The table lists the density, volume per atom, effective hole mass and electronic permittivity of 6 crystals that contain scandium, calculated with PBEsol in Quantum ESPRESSO.

```
crystal    structure  density (g/cm³)  volume per atom (Å³)  hole mass (mₑ)  electronic relative permittivity
MgSc2S4       spinel            2.724                21.116            0.54                               6.6
ScAl3N4         P3m1            3.326                11.354            1.36                               5.3
ScBO3           R-3c            3.467                 9.940            1.64                               3.9
ScGa5N6        P-4m2            5.585                11.834            0.67                               6.2
YScAlInN4       Pmm2            5.925                11.620            0.59                               8.5
Ba2ScNbO6       Amm2            6.054                13.949            1.63                               5.2
```

The effective hole mass is largest for ScBO3 (1.64 mₑ) and smallest for MgSc2S4 (0.54 mₑ). There is a tendency for the electronic permittivity to be lower in crystals whose effective hole mass is larger. This does not hold for YScAlInN4 and MgSc2S4: YScAlInN4 has the larger effective hole mass of the two, 0.59 mₑ compared with 0.54 mₑ, while its electronic permittivity of 8.5 is higher than the 6.6 of MgSc2S4.